Values of density, formation energy and mean nearest-neighbour distance in crystals that contain vanadium

For 11 crystals that contain vanadium, the density, formation energy and mean nearest-neighbour distance given below were calculated with SevenNet-l3i5 using SevenNet 0.13.0.

| crystal | density (g/cm³) | formation energy (eV/atom) | mean nearest-neighbour distance (Å) |
|---|---|---|---|
| VS2 (rutile) | 3.692 | -0.7005 | 2.31 |
| VSi3 (Pm-3n) | 4.079 | -0.1547 | 2.47 |
| VSi2 (Fddd) | 4.652 | -0.5023 | 2.48 |
| ScVSiGe (Pmc2_1) | 4.978 | -0.4474 | 2.54 |
| TiV (Cmmm) | 5.411 | 0.0921 | 2.70 |
| NbVC2 (P-6m2) | 5.662 | -0.2467 | 2.10 |
| NbVSiC (R3m) | 5.955 | -0.5248 | 2.22 |
| VCo3Si4 (R3) | 6.052 | -0.5359 | 2.33 |
| V6FeNi (Pm-3) | 6.892 | -0.1958 | 2.38 |
| TaV3B4 (P-1) | 8.036 | -0.8001 | 2.03 |
| Ta3Nb4VN8 (Cm) | 10.317 | -1.0880 | 2.19 |

Among the crystals listed, TiV has the largest mean nearest-neighbour distance, at 2.70 Å, and TaV3B4 the smallest mean nearest-neighbour distance, at 2.03 Å. On the whole, the formation energy increases with the mean nearest-neighbour distance, though the trend admits exceptions. VCo3Si4 has a larger mean nearest-neighbour distance than NbVC2 (2.33 Å against 2.10 Å), yet its formation energy is lower, at -0.5359 eV/atom against -0.2467 eV/atom.